Below you'll find band gaps for 8 crystals of space group R-3m that contain tellurium. These are calculated values. I used GPAW with LDA. Before these runs, the structures were relaxed with a different method, r2SCAN. The mean atomic mass column comes straight from the formula, not from the calculations.

| crystal | band gap (eV) | mean atomic mass (u) |
|---|---|---|
| CuBiTe2 | 0.00 | 132 |
| In2TeS | 0.00 | 97 |
| Mg2TeS | 0.27 | 52 |
| CdPb3Te2Se2 | 0.44 | 143 |
| SrPbTe2 | 1.42 | 138 |
| NaLaTe2 | 1.44 | 104 |
| Cs4TeS | 1.54 | 115 |
| Sr2TeS | 1.57 | 84 |

In this set, band gap and mean atomic mass look unrelated.